Calculated mean nearest-neighbour distance and density for crystals that contain niobium

We calculated the mean nearest-neighbour distance and density of 14 crystals that contain niobium with MACE-MPA-0, using MACE 0.3.16, and the results are collected in the table. The mean atomic mass comes straight from the formula and is not an outcome of the calculations.

```
crystal        structure  mean atomic mass (u)  mean nearest-neighbour distance (Å)  density (g/cm³)
YNbGe2O8             I-4                    38                               1.8592              5.7
ZrNbGe2O8          P-4m2                    38                               1.9550              5.8
NbCuO3              C2/m                    41                               1.8877              4.3
BaCaTiNbO6          P4mm                    41                               2.1362              5.2
Ti3Nb3C2N4          P3m1                    42                               2.1515              6.7
Nb2S5                 C2                    49                               2.3194              3.0
Zr2NbN3             C2/m                    53                               2.2606              7.4
NbNiSi      half-Heusler                    60                               2.4486              6.6
TaNb5N6             P3m1                    61                               1.9676              7.8
Ba2NbPbO6           Amm2                    67                               2.1605              6.6
TaNbN2             P-3m1                    75                               2.2144             11.5
Ta6NbC7             R-3m                    90                               2.2328             13.4
NbMo           CsCl type                    94                               2.8002              9.3
TaNbSe5               Cm                    96                               2.4242              4.7
```

As a rule, though not a strict one, the crystals with a higher mean atomic mass are also those with a larger mean nearest-neighbour distance. Ba2NbPbO6 does not fit this tendency: its mean atomic mass is higher than that of Nb2S5 (67 u against 49 u), yet its mean nearest-neighbour distance is smaller (2.1605 Å against 2.3194 Å). The mean nearest-neighbour distance spans from 1.8592 Å for YNbGe2O8 up to 2.8002 Å for NbMo.

These results say nothing about whether every crystal here can be made, and some of them exist only on paper.